### Calculated work function and density of states near the Fermi level of films with (110) faces

Listed: 12 films with (110) faces, with their work function and density of states near the Fermi level from PBEsol calculations in VASP 6.6.1. The geometries used here come from a relaxation with PBE.

```
crystal          crystal structure                     film  work function (eV)  DOS within 0.2 eV of the Fermi level (states/eV per atom)
PdIr(110)                   P4/mmm                    3.9 Å                 5.4                                                        1.8
Fe(110)                          –  10 Å, Fe at the surface                 4.9                                                        1.2
AlRu(110)                        –  11 Å, Al at the surface                 4.8                                                        1.0
TaAlNiRu(110)                 P4mm                   10.7 Å                 4.6                                                        0.9
GaCo(110)                CsCl type                    8.1 Å                 4.9                                                        0.8
Al5Fe2Ni7(110)                   –  14 Å, Fe at the surface                 4.8                                                        0.7
CoNiSi2(110)                     –   9 Å, Co at the surface                 5.0                                                        0.6
MgIn(110)                   P4/mmm                    9.3 Å                 4.0                                                        0.5
LiMgHgPd(110)                F-43m                    9.2 Å                 4.1                                                        0.5
Li2AgSn(110)                 F-43m                    7.0 Å                 4.0                                                        0.4
CoNi2CuSi4(110)                  –   9 Å, Cu at the surface                 4.7                                                        0.3
Na2CdPb(110)                 F-43m                    5.3 Å                 2.8                                                        0.2
```

The density of states near the Fermi level is highest for PdIr(110) (1.8 states/eV per atom) and lowest for Na2CdPb(110) (0.2 states/eV per atom). Crystals with a higher density of states near the Fermi level mostly have a larger work function as well. This does not hold for AlRu(110) and CoNiSi2(110). The density of states near the Fermi level of AlRu(110), 1.0 states/eV per atom, exceeds the 0.6 states/eV per atom of CoNiSi2(110), but the work function of AlRu(110) is smaller: 4.8 eV against 5.0 eV.